### Crystals of four elements, calculated density of states near the Fermi level, mean nearest-neighbour distance and density

Calculated values of density of states near the Fermi level, mean nearest-neighbour distance and density for 14 crystals of four elements follow. Method: PBEsol. Program: VASP.

| crystal | DOS within 0.2 eV of the Fermi level (states/eV per atom) | mean nearest-neighbour distance (Å) | density (g/cm³) |
|---|---|---|---|
| In2B2SbP3 (Amm2) | 0.32 | 2.178 | 5.072 |
| Li2NbBiO6 (P4/m) | 0.04 | 2.067 | 5.686 |
| Zn3InAs2P (P-6m2) | 0.44 | 2.468 | 5.699 |
| LaCuPO (R-3m) | 0.47 | 2.323 | 6.071 |
| YAgTeO (P3m1) | 0.30 | 2.363 | 6.309 |
| Al4Ni3Cu2Ir (P3m1) | 0.51 | 2.393 | 7.395 |
| RuPbSO3 (Amm2) | 0.71 | 2.047 | 7.399 |
| CrSnBi2O6 (R3) | 0.24 | 2.101 | 8.693 |
| Hg4SnTe4Se (R3m) | 0.40 | 2.956 | 9.311 |
| Bi4SbIO4 (C2/m) | 0.08 | 2.497 | 9.374 |
| Co2PdPtO4 (C2/m) | 0.19 | 1.909 | 9.958 |
| Lu6ZnSnC2 (P4/mmm) | 0.38 | 2.529 | 10.148 |
| Ti2Ta2Co5Ni (P4mm) | 1.11 | 2.523 | 10.633 |
| Ta2VWC2 (P3m1) | 0.40 | 2.113 | 13.656 |

The highest density belongs to Ta2VWC2 (13.656 g/cm³), the lowest density to In2B2SbP3 (5.072 g/cm³). Knowing the density says little here about the mean nearest-neighbour distance.